Point defects in crystals that contain copper: calculated distance to the site's neighbours, density of states near the Fermi level and change in volume per atom

We report the distance to the site's neighbours, density of states near the Fermi level and change in volume per atom of 11 point defects in crystals that contain copper. All values were obtained from HSE06 calculations performed with the unnamed plane-wave code.

| crystal | crystal structure | defect | mean distance to neighbours (Å) | DOS within 0.4 eV of the Fermi level (states/eV per atom) | change in volume (%) |
|---|---|---|---|---|---|
| CaCu2O3 | Pmmn | 16.7% H | 1.631 | 0.145 | -3.2 |
| Cu3Sn | P6_3/mmc | Ge-doped, cell of 24 atoms | 2.676 | 0.231 | -1.9 |
| Nb2Al3Cu | P6_3/mmc | 8.33% Pd | 2.505 | 0.237 | 0.3 |
| CuSn | NiAs type | Pt-doped, cell of 32 atoms | 2.695 | 0.268 | 0.4 |
| AlCu | C2/m | 5% Hg | 2.764 | 0.187 | 1.3 |
| TiAl2NiCu4 | Pmmm | 25% Ge, +1% biaxial strain in the (010) plane | 2.693 | 0.396 | 1.4 |
| CuPd | CsCl type | Sn-doped, cell of 32 atoms | 2.635 | 0.216 | 1.5 |
| AlCuPt2 | P4/mmm | Sn-doped, cell of 32 atoms | 2.763 | 0.179 | 1.7 |
| Al2Cu | I4/mcm | 12.5% Nb | 2.670 | 0.323 | 3.7 |
| MgCu2O3 | Pmmn | 16.7% F | 2.291 | 0.257 | 4.6 |
| Cu3Pd | Cu3Au type | 16.7% Au | 2.679 | 0.211 | 6.0 |

Among the crystals considered, AlCu with 5% Hg has the largest distance to the site's neighbours (2.764 Å), while CaCu2O3 with 16.7% H has the smallest (1.631 Å). The distance to the site's neighbours and the change in volume per atom do not appear to be correlated in any systematic way for these crystals. Although TiAl2NiCu4 with 25% Ge and Cu3Pd with 16.7% Au have nearly the same distance to the site's neighbours (2.693 Å and 2.679 Å), their change in volume per atom differs clearly, at 1.4 % and 6.0 %.